# Computed density of states near the Fermi level and formation energy for a set of crystals that contain lanthanum

The entries of the following table give the density of states near the Fermi level and formation energy of 9 crystals that contain lanthanum, as computed with PBEsol in VASP.

```
crystal	structure	DOS within 0.2 eV of the Fermi level (states/eV per atom)	formation energy (eV/atom)
CaLa	P4/mmm	1.57	0.124
LaMnGa2	P4/mmm	0.82	-0.247
La2FeRuSi2	P-4m2	0.82	-0.702
LaMgNi2S6	Fm-3m	0.65	-0.633
LiLaVAs2	Pmmm	0.62	-0.697
La2ZnAu4Ge	R-3m	0.44	-0.562
LaIr3B2	P6/mmm	0.39	-0.658
La2Ti2SeO5	P4/mmm	0.36	-2.898
LaNiBP	P4/nmm	0.34	-0.749
```

In these crystals, a higher formation energy generally goes along with a higher density of states near the Fermi level. A counterexample is provided by La2ZnAu4Ge, whose formation energy of -0.562 eV/atom is higher than the -0.702 eV/atom of La2FeRuSi2, while its density of states near the Fermi level of 0.44 states/eV per atom is lower than that of La2FeRuSi2, which is 0.82 states/eV per atom. Among all entries, the highest formation energy is found for CaLa and the lowest formation energy for La2Ti2SeO5, with values of 0.124 eV/atom and -2.898 eV/atom respectively.